Calculated lattice parameter a, bulk modulus and transverse speed of sound of crystals with the half-Heusler structure

Values of lattice parameter a, bulk modulus and transverse speed of sound are given for 9 crystals with the half-Heusler structure. All were calculated with PET-OMat-S in UPET.

```
crystal	a (Å)	bulk modulus (GPa)	transverse speed of sound (km/s)
LaNiBi	6.73	66	2.05
YPdBi	6.73	73	2.10
YPtBi	6.75	79	1.99
YNiBi	6.49	81	2.44
ScAuGe	6.29	102	2.06
HfAlCu	5.99	112	2.67
ZrGaAu	6.30	120	2.25
TaCoSn	5.96	166	2.65
TiCoP	5.45	183	4.21
```

YPtBi has the lowest transverse speed of sound in the table, at 1.99 km/s. The highest transverse speed of sound, 4.21 km/s, is found for TiCoP. A larger lattice parameter a mostly goes with a lower transverse speed of sound in this set. An exception is YNiBi: its lattice parameter a is larger than that of ScAuGe (6.49 Å against 6.29 Å), but its transverse speed of sound is higher (2.44 km/s against 2.06 km/s). Going down the group, the transverse speed of sound diminishes steadily: YNiBi 2.44 km/s, YPdBi 2.10 km/s, YPtBi 1.99 km/s. Mean transverse speed of sound: 2.15 km/s for the 4 crystals that contain bismuth, 2.77 km/s for the rest.